The table lists the ionisation energy, electron affinity and minimum direct gap of 6 films with (010) faces that contain arsenic, calculated with WC in GPAW. Prior to these calculations, all structures were relaxed with r2SCAN.

| crystal | crystal structure | film | ionisation energy (eV) | electron affinity (eV) | minimum direct gap (eV) |
|---|---|---|---|---|---|
| CdPbAsP(010) | Cc | 12.9 Å | 4.9 | 4.6 | 0.3 |
| GaIn2SbAs2(010) | Imm2 | 19.3 Å | 4.6 | 4.3 | 0.3 |
| Sr3As4(010) | Fdd2 | 8.9 Å | 3.3 | 2.6 | 0.8 |
| CuAsS(010) | Pnma | 5.6 Å | 4.9 | 4.0 | 0.9 |
| Ga3AsN2(010) | Cmc2_1 | 8.9 Å | 5.2 | 4.0 | 1.3 |
| Tl3AsSe2S(010) | Cm | 4.8 Å | 4.4 | 2.5 | 2.0 |

With 4.6 eV, CdPbAsP(010) has the largest electron affinity of all entries, whereas the electron affinity of Tl3AsSe2S(010), 2.5 eV, is the smallest. Electron affinity and minimum direct gap are negatively correlated in this set: crystals whose electron affinity is larger mostly have a smaller minimum direct gap. One exception concerns Ga3AsN2(010) and Sr3As4(010). The electron affinity is larger for Ga3AsN2(010) (4.0 eV) than for Sr3As4(010) (2.6 eV), whereas the minimum direct gap is larger for Ga3AsN2(010) (1.3 eV) than for Sr3As4(010) (0.8 eV).